## Calculated substitution energy, change in volume per atom and distance to the site's neighbours of point defects in crystals that contain arsenic

The table gives the substitution energy, change in volume per atom and distance to the site's neighbours calculated for 13 point defects in crystals that contain arsenic. The calculations were performed with the unnamed code at the PBEsol level.

```
crystal	crystal structure	defect	substitution energy (eV)	change in volume (%)	mean distance to neighbours (Å)
Ge3As4	P31c	O-doped, cell of 28 atoms	-1.28	-0.997	1.982
In6As5P	P3m1	C-doped, cell of 48 atoms	3.27	-2.501	2.229
Al3B2AsP4	R3m	Si-doped, cell of 40 atoms	0.63	-0.277	2.230
Ga3AlAs4	P-4m2	Si-doped, +1% biaxial strain in the (001) plane, cell of 32 atoms	1.24	-0.309	2.404
Al6Sb3As2P	P3m1	Si-doped, cell of 48 atoms	0.66	-1.235	2.414
Ga2InSbAs2	Imm2	Zn-doped, −1% biaxial strain in the (001) plane, cell of 30 atoms	0.30	-0.533	2.482
ZnGeAs2	I-42d	Nb-doped, cell of 40 atoms	1.18	0.561	2.482
Ga4InAs5	R3m	Hg-doped, cell of 40 atoms	1.31	0.710	2.583
ZnSnAs2	I-42d	Cd-doped, cell of 32 atoms	0.33	1.409	2.595
ThSc3As4	Pm-3m	Ta-doped, cell of 32 atoms	1.21	-3.989	2.641
Zn2GeSnAs4	I-4	Pb-doped, cell of 40 atoms	0.68	0.767	2.691
AlGa3As2P2	Cm	Pb-doped, cell of 32 atoms	2.07	2.800	2.705
GaAs	zinc blende	Sb-doped, cell of 32 atoms	2.33	3.008	2.740
```

Of all entries, Sb-doped GaAs shows the largest change in volume per atom (3.008 %) and Ta-doped ThSc3As4 the smallest (−3.989 %). In most cases, the distance to the site's neighbours is larger where the change in volume per atom is larger. This tendency does not hold for Si-doped Al3B2AsP4 and Ta-doped ThSc3As4. Although Si-doped Al3B2AsP4 has the larger change in volume per atom of the two (−0.277 % against −3.989 %), its distance to the site's neighbours, 2.230 Å, is smaller than that of Ta-doped ThSc3As4, 2.641 Å. Averaged over the 5 crystals that contain gallium, the change in volume per atom is 1.135 %. For the rest of the table, the average is −0.783 %.